Surface energy and mean nearest-neighbour distance of films with (11-20) faces

This memo covers 12 films with (11-20) faces. Their surface energy and mean nearest-neighbour distance come from MACE-MPA-0 calculations run in MACE 0.3.16 and are given in the table that follows.

| crystal | crystal structure | film | surface energy (J/m²) | mean nearest-neighbour distance (Å) |
|---|---|---|---|---|
| CsIBr2(11-20) | R-3m | 6.4 Å | 0.06 | 3.00 |
| In2SbP(11-20) | R-3m | 7.9 Å | 0.31 | 2.76 |
| CaAlCuSb2(11-20) | P3m1 | 4.4 Å | 0.40 | 2.69 |
| Al4GaSb2As3(11-20) | R3m | 6.2 Å | 0.52 | 2.51 |
| CaZn2SbAs(11-20) | P3m1 | 8.5 Å | 0.53 | 2.67 |
| Mg2SeS(11-20) | R-3m | 5.6 Å | 0.78 | 2.60 |
| Y2O3(11-20) | P-3m1 | 11.0 Å | 1.36 | 2.22 |
| ScNbCo2Sb2(11-20) | R3m | 6.3 Å | 1.49 | 2.51 |
| MoN(11-20) | WC type | 7.1 Å | 2.08 | 2.09 |
| TaC(11-20) | WC type | 6.1 Å | 2.26 | 2.14 |
| CoRh(11-20) | WC type | 8.0 Å | 2.34 | 2.48 |
| Rh2Ir(11-20) | CdI2 type | 5.4 Å | 2.62 | 2.59 |

The highest surface energy in the table belongs to Rh2Ir(11-20), and the lowest surface energy belongs to CsIBr2(11-20). The table shows an inverse tendency between mean nearest-neighbour distance and surface energy. A larger mean nearest-neighbour distance mostly comes with a lower surface energy. When Rh2Ir(11-20) and Y2O3(11-20) are compared, the tendency is reversed: Rh2Ir(11-20) has the larger mean nearest-neighbour distance, 2.59 Å against 2.22 Å, yet its surface energy is higher, 2.62 J/m² against 1.36 J/m².